This table covers 12 crystals that contain silicon. For each crystal it gives minimum optical phonon frequency, elastic constant C13 and elastic constant C11, as calculated with PET-OMAD-S in UPET.

```
crystal     structure  min. optical phonon at Γ (cm⁻¹)  C13 (GPa)  C11 (GPa)
Pd2Si        P6_3/mmc                           -124.6      152.6     242.79
Si7Ge4PbC4       P3m1                             14.3       83.9     115.73
TiSiC           I-4m2                             25.6       75.9     253.18
SiGePbC          P3m1                             48.3       40.0     141.18
Cd2SiSnP4         I-4                             58.7       57.3     102.34
BeCdSi2As4        I-4                             71.1       53.1     107.96
Ta3SiB2         P-3m1                             82.6      169.9     296.17
Hf3Si5C8          P-4                             83.7      152.3     267.83
Ti3SiB2      P6_3/mmc                             91.4      119.4     193.26
Co2RuSi3       P4/mmm                            108.5      162.8     325.93
CaAl2Si2        P-3m1                            120.2       35.0     124.75
SiO2            I-42d                            130.5       13.3      80.52
```

The elastic constant C11 ranges from 80.52 GPa for SiO2 to 325.93 GPa for Co2RuSi3. A higher elastic constant C11 mostly goes with a higher elastic constant C13. This is a tendency, not a strict rule. Compare CaAl2Si2 with Cd2SiSnP4. The elastic constant C11 of CaAl2Si2 is higher: 124.75 GPa against 102.34 GPa. The elastic constant C13 of CaAl2Si2 is lower: 35.0 GPa against 57.3 GPa. Another departure from the tendency involves TiSiC and Ti3SiB2. Of the two, TiSiC has the higher elastic constant C11 (253.18 GPa versus 193.26 GPa). Its elastic constant C13 is lower, however, with 75.9 GPa versus 119.4 GPa for Ti3SiB2.

Imaginary phonon frequencies are listed here as negative numbers. Where one appears, the structure is not stable in this form. A calculated crystal need not be one that can be made. Several of these exist only on paper.